The table below lists the effective hole mass and band gap of 6 crystals of space group I-4m2, which I calculated with PBEsol in Quantum ESPRESSO. Unlike the calculated columns, the mean atomic mass needs nothing beyond the formula.

| crystal | hole mass (mₑ) | band gap (eV) | mean atomic mass (u) |
|---|---|---|---|
| Al3Ga2In2Sb7 | 0.069 | 0.38 | 93.03 |
| Al3Ga2In2As7 | 0.114 | 0.67 | 69.61 |
| Al3Ga2In2P7 | 0.253 | 1.46 | 47.63 |
| AlGa4P5 | 0.234 | 1.45 | 46.07 |
| AlB2PN2 | 0.369 | 0.84 | 17.93 |
| AlGa4SbAs4 | 0.074 | 0.36 | 72.73 |

The effective hole mass ranges from 0.069 mₑ for Al3Ga2In2Sb7 to 0.369 mₑ for AlB2PN2. The data show an inverse link between mean atomic mass and effective hole mass, although some crystals may not follow it. An example against the trend: Al3Ga2In2P7 has a higher mean atomic mass than AlGa4P5, 47.63 u compared with 46.07 u, and still a larger effective hole mass, 0.253 mₑ compared with 0.234 mₑ. Mean effective hole mass: 0.285 mₑ for the 3 crystals that contain phosphorus, 0.086 mₑ for the others.